Calculations with HSE06 in VASP 6.6.1 provide the maximum gap near the Fermi level and maximum atomic spin moment of the 9 point defects in crystals that contain germanium compiled below. The calculations used structures previously relaxed with LDA.

| crystal | crystal structure | defect | max. gap near the Fermi level (eV) | max. spin moment of an atom (μB) |
|---|---|---|---|---|
| SrLi2GeS4 | I-42m | 25% Cl, +0.8% biaxial strain in the (001) plane | 1.25 | 0.28 |
| Ge3N4 | P31c | N interstitial, cell of 29 atoms | 1.47 | 0.56 |
| Si5GeN8 | I-4 | Bi-doped, cell of 28 atoms | 1.62 | 0.15 |
| Mg2TiGeO6 | R3 | Bi-doped, cell of 40 atoms | 1.76 | 0.18 |
| Ge2SiN4 | Pm | O-doped, cell of 28 atoms | 2.71 | 0.30 |
| Si2GeN4 | Pm | Ge vacancy (site 2 of 2), cell of 27 atoms | 2.90 | 0.80 |
| Si9Ge3N16 | P1 | C-doped, cell of 28 atoms | 3.02 | 0.38 |
| Si3Ge3N8 | Pm | Ga-doped, cell of 28 atoms | 3.97 | 0.23 |
| Na4SiGeO6 | Cm | Na vacancy (site 2 of 4), cell of 23 atoms | 4.81 | 0.35 |

The maximum atomic spin moment shows no systematic dependence on the maximum gap near the Fermi level among these crystals. The maximum atomic spin moment ranges from 0.15 μB for Bi-doped Si5GeN8 to 0.80 μB for the Ge vacancy in Si2GeN4.